Point defects in crystals that contain selenium: maximum gap near the Fermi level, distance to the site's neighbours and change in volume per atom

Below are maximum gap near the Fermi level, distance to the site's neighbours and change in volume per atom of 11 point defects in crystals that contain selenium. All values were calculated with PBE+D3(BJ) using VASP.

```json
[
  {"crystal": "Ga4SeS3", "crystal structure": "P3m1", "defect": "25% Zn", "max. gap near the Fermi level (eV)": 0.861, "mean distance to neighbours (Å)": 2.31, "change in volume (%)": -0.037},
  {"crystal": "GaSe", "crystal structure": "R3m", "defect": "P-doped, cell of 28 atoms", "max. gap near the Fermi level (eV)": 0.508, "mean distance to neighbours (Å)": 2.33, "change in volume (%)": -1.884},
  {"crystal": "Ga2SeS", "crystal structure": "R3m", "defect": "25% Cd", "max. gap near the Fermi level (eV)": 0.304, "mean distance to neighbours (Å)": 2.51, "change in volume (%)": 3.245},
  {"crystal": "W2Se3S", "crystal structure": "C2/m", "defect": "8.33% Cl", "max. gap near the Fermi level (eV)": 0.697, "mean distance to neighbours (Å)": 2.51, "change in volume (%)": -1.064},
  {"crystal": "NbSeSBr2", "crystal structure": "C2/m", "defect": "Sb-doped, cell of 30 atoms", "max. gap near the Fermi level (eV)": 0.383, "mean distance to neighbours (Å)": 2.53, "change in volume (%)": 1.753},
  {"crystal": "WMo2Se3S3", "crystal structure": "Cm", "defect": "As-doped, cell of 27 atoms", "max. gap near the Fermi level (eV)": 0.623, "mean distance to neighbours (Å)": 2.55, "change in volume (%)": -1.102},
  {"crystal": "WMoTe2Se2", "crystal structure": "P3m1", "defect": "Br-doped, cell of 24 atoms", "max. gap near the Fermi level (eV)": 0.512, "mean distance to neighbours (Å)": 2.62, "change in volume (%)": -0.211},
  {"crystal": "HfSeS", "crystal structure": "P3m1", "defect": "Cl-doped, cell of 27 atoms", "max. gap near the Fermi level (eV)": 0.609, "mean distance to neighbours (Å)": 2.67, "change in volume (%)": -0.080},
  {"crystal": "HfSe2", "crystal structure": "CdI2 type", "defect": "Cl-doped, −0.75% biaxial strain in the (0001) plane, cell of 27 atoms", "max. gap near the Fermi level (eV)": 0.349, "mean distance to neighbours (Å)": 2.67, "change in volume (%)": 0.159},
  {"crystal": "Al4TeSe2S", "crystal structure": "P3m1", "defect": "6.25% Sn, +0.75% biaxial strain in the (0001) plane", "max. gap near the Fermi level (eV)": 0.444, "mean distance to neighbours (Å)": 2.68, "change in volume (%)": 0.032},
  {"crystal": "Mo2TeSe2S", "crystal structure": "P3m1", "defect": "I-doped, cell of 24 atoms", "max. gap near the Fermi level (eV)": 0.499, "mean distance to neighbours (Å)": 2.73, "change in volume (%)": 2.874}
]
```

Crystals with a larger change in volume per atom mostly have a smaller maximum gap near the Fermi level. Ga4SeS3 with 25% Zn and P-doped GaSe go against this: Ga4SeS3 with 25% Zn has the larger change in volume per atom (-0.037 % against -1.884 %), yet its maximum gap near the Fermi level is larger, 0.861 eV against 0.508 eV. Ga4SeS3 with 25% Zn has the largest maximum gap near the Fermi level in the table, 0.861 eV, and Ga2SeS with 25% Cd the smallest, 0.304 eV.